# Point defects in crystals that contain manganese: calculated outward shift of the neighbours and defect formation energy

Using VASP at the PBEsol level, I obtained the outward shift of the neighbours and defect formation energy for 14 point defects in crystals that contain manganese, as tabulated below.

| crystal | crystal structure | defect | mean outward shift of neighbours (Å) | defect formation energy (eV) |
|---|---|---|---|---|
| MnAl2O4 | spinel | O vacancy, cell of 27 atoms | -0.08 | 6.1 |
| CaMnSi | P4/nmm | Si vacancy, cell of 23 atoms | -0.03 | 3.2 |
| MnCrB2 | Amm2 | Cr vacancy, cell of 23 atoms | -0.04 | 2.9 |
| TaMnB4 | R3m | B vacancy (site 2 of 4), +1% biaxial strain in the (0001) plane, cell of 23 atoms | 0.18 | 2.4 |
| MnS2 | Pa-3 | Mn vacancy, cell of 23 atoms | 0.08 | 2.3 |
| MnAl2Mo3 | P4mm | Mn vacancy, cell of 23 atoms | -0.02 | 2.3 |
| MnO2 | P4_2/mnm | Mn vacancy, cell of 23 atoms | 0.12 | 2.0 |
| MnBe2Co | Heusler | Mn vacancy, cell of 31 atoms | -0.19 | 1.4 |
| MnNiSb | half-Heusler | Ni vacancy, cell of 23 atoms | -0.06 | 1.3 |
| MgMnO3 | R-3 | Mg-on-Mn antisite, cell of 40 atoms | 0.13 | 1.3 |
| MnCr2S4 | spinel | Cr-on-Mn antisite, cell of 28 atoms | -0.01 | 0.8 |
| SrMn2As2 | P-3m1 | Mn vacancy, cell of 29 atoms | 0.04 | 0.6 |
| MnSe | rock salt | Mn vacancy, cell of 27 atoms | 0.07 | 0.3 |
| Mn2Cu2SbAs | P4mm | Mn vacancy (next to 1 As, 4 Cu and 4 Sb), cell of 23 atoms | -0.02 | -0.9 |

Of all entries, the B vacancy in TaMnB4 has the largest outward shift of the neighbours (0.18 Å) and the Mn vacancy in MnBe2Co the smallest (-0.19 Å). In these data, knowing the defect formation energy of a crystal says little about its outward shift of the neighbours.

Here the defects carry no charge, and atoms removed or added are exchanged with the pure elements.